Here we consider 9 crystals that contain oxygen and report their transverse speed of sound, elastic constant C33 and bulk modulus, which were calculated at the MACE-MPA-0 level with MACE 0.3.16.

```
crystal,structure,transverse speed of sound (km/s),C33 (GPa),bulk modulus (GPa)
MgZrO3,R-3,3.9,208.4,139
ZrHfTiGeO8,I-4,2.2,282.0,198
CaHfMoO6,P312,2.8,87.2,93
NaLaPb2O6,P4/mmm,2.6,218.3,120
ZrCdO3,R-3,2.5,169.4,133
CdHgC2O6,R-3,1.8,73.1,80
InSb2BrO4,P4/mmm,2.3,68.4,70
ZrHfO4,I-4m2,2.5,203.6,160
Nb3CO2,P-3m1,2.7,295.6,239
```

Crystals with a higher bulk modulus tend to have a higher elastic constant C33 as well. An example of an exception is provided by ZrHfO4 and NaLaPb2O6. The bulk modulus is higher for ZrHfO4 (160 GPa) than for NaLaPb2O6 (120 GPa), but the elastic constant C33 is lower for ZrHfO4, at 203.6 GPa against 218.3 GPa. The bulk modulus ranges from 70 GPa for InSb2BrO4 to 239 GPa for Nb3CO2.